## Computed longitudinal speed of sound and elastic constant C12 of crystals of space group P-31m

For 6 crystals of space group P-31m I ran PBEsol calculations in GPAW 26.7.0. The table gives the resulting longitudinal speed of sound and elastic constant C12.

| crystal | longitudinal speed of sound (km/s) | C12 (GPa) |
|---|---|---|
| SrNi2O6 | 6.0 | 102.29 |
| PbAs2O6 | 5.5 | 114.56 |
| HgAs2O6 | 5.3 | 147.28 |
| SrPd2O6 | 5.1 | 107.74 |
| SrPt2O6 | 4.4 | 116.66 |
| MgSn2Br6 | 3.3 | 26.38 |

Of all entries, SrNi2O6 has the highest longitudinal speed of sound (6.0 km/s) and MgSn2Br6 the lowest (3.3 km/s). I find no clear relation between the elastic constant C12 and the longitudinal speed of sound in this table. Replacing one element by the next in its group lowers the longitudinal speed of sound each time: SrNi2O6 6.0 km/s, SrPd2O6 5.1 km/s, SrPt2O6 4.4 km/s.